Computed effective electron mass, effective hole mass and band gap of crystals of space group P4/mmm that contain fluorine

The following values are calculated, not measured: effective electron mass, effective hole mass and band gap for 12 crystals of space group P4/mmm that contain fluorine, obtained with PBEsol in VASP 6.6.1. The mean atomic mass requires no calculation beyond the formula itself.

```
crystal    mean atomic mass (u)  electron mass (mₑ)  hole mass (mₑ)  band gap (eV)
Al2GaF9                      25               0.655             2.7           5.03
Al2InF9                      28               0.648             2.8           4.46
SrMgF4                       31               0.515             2.0           5.69
CaCdF4                       38               0.497             2.0           4.10
InHF2                        38               0.273             0.6           0.88
LaH2F                        40               0.917             0.7           1.94
MgPbF4                       51               0.895             1.9           3.60
Rb2NaBiF6                    52               0.538             0.5           3.27
Cs2NaBiF6                    61               0.524             0.5           3.22
RbBr2F                       66               0.354             1.6           1.45
CsAgF2                       70               0.416             1.8           1.31
CsTlF2                       94               0.430             0.7           2.92
```

The band gap and the effective hole mass broadly rise together. Crystals with a larger band gap mostly also have a larger effective hole mass. One departure from the trend: Rb2NaBiF6 has a larger band gap than CsAgF2 (3.27 eV versus 1.31 eV), while its effective hole mass is smaller (0.5 mₑ versus 1.8 mₑ).

Band gaps calculated with PBEsol are usually smaller than measured ones.